For 9 crystals that contain ruthenium, the net spin moment per atom and density of states near the Fermi level were calculated with PBEsol, using GPAW 26.7.0. The results are given in the following table.

| crystal | net moment per atom (μB) | DOS within 0.2 eV of the Fermi level (states/eV per atom) |
|---|---|---|
| CoRu (P2/m) | 0.22 | 1.40 |
| Co4NiRu3 (Amm2) | 0.70 | 1.17 |
| Co3Ru2Mo (P3m1) | 0.52 | 1.16 |
| Al2Ru5 (R-3m) | 0.24 | 0.92 |
| HfCrRuN3 (I4mm) | 0.40 | 0.44 |
| Sr2TaRuO6 (C2/m) | 0.10 | 0.35 |
| SrCaTaRuO6 (F-43m) | 0.09 | 0.34 |
| Sr2TiRuO6 (I4/m) | 0.20 | 0.28 |
| SrCaHfRuO6 (I-4) | 0.20 | 0.28 |

As a tendency, the crystals whose density of states near the Fermi level is higher also show a larger net spin moment per atom. Against the tendency, CoRu shows a higher density of states near the Fermi level than Co3Ru2Mo (1.40 states/eV per atom against 1.16 states/eV per atom) together with a smaller net spin moment per atom (0.22 μB against 0.52 μB). For the 3 entries that contain cobalt, the mean net spin moment per atom comes to 0.48 μB. The rest of the table averages 0.21 μB. Among these crystals the net spin moment per atom is largest for Co4NiRu3 (0.70 μB) and smallest for SrCaTaRuO6 (0.09 μB).